# Change in volume per atom and distance to the site's neighbours across a set of antimony-doped crystals

The table below lists the change in volume per atom and distance to the site's neighbours of 13 antimony-doped crystals, all calculated with SevenNet-l3i5 in SevenNet.

| crystal | crystal structure | defect | change in volume (%) | mean distance to neighbours (Å) |
|---|---|---|---|---|
| BaTe | rock salt | Sb-doped, cell of 32 atoms | 0.44 | 3.5047 |
| PbS | rock salt | Sb-doped, cell of 32 atoms | 0.80 | 2.9371 |
| Cu2AuSn3 | P6_3/mmc | Sb-doped, cell of 36 atoms | 0.10 | 2.8112 |
| SnSeS | C2 | Sb-doped, cell of 24 atoms | 0.27 | 2.6959 |
| Ge | diamond | Sb-doped, cell of 32 atoms | 1.48 | 2.6740 |
| NaS | P6_3/mmc | Sb-doped, +1% biaxial strain in the (0001) plane, cell of 32 atoms | 1.06 | 2.5345 |
| Mg2C3 | Pnnm | Sb-doped, cell of 30 atoms | 2.31 | 2.4676 |
| MgO | Pm-3n | Sb-doped, cell of 24 atoms | 3.95 | 2.2592 |
| BP | wurtzite | Sb-doped, cell of 72 atoms | 1.16 | 2.1979 |
| BaTiB2O6 | R-3 | Sb-doped, cell of 40 atoms | 2.33 | 2.0851 |
| SiC | P6_3mc | Sb-doped, cell of 48 atoms | 2.09 | 2.0771 |
| HfGeO4 | I4_1/a | Sb-doped, cell of 24 atoms | 3.59 | 1.9885 |
| LiPtF6 | R-3 | Sb-doped, cell of 32 atoms | 2.13 | 1.9201 |

Compare the distance to the site's neighbours with the change in volume per atom: where the first is larger, the second is usually smaller. A counterexample is found in Sb-doped MgO and Sb-doped LiPtF6: 2.2592 Å against 1.9201 Å in distance to the site's neighbours, so Sb-doped MgO has the larger distance to the site's neighbours, but 3.95 % against 2.13 % in change in volume per atom, so its change in volume per atom is larger. The change in volume per atom is largest for Sb-doped MgO, at 3.95 %, and smallest for Sb-doped Cu2AuSn3, at 0.10 %. If we take only the 3 crystals that contain oxygen, we find a mean change in volume per atom of 3.29 %, compared with 1.18 % for all others.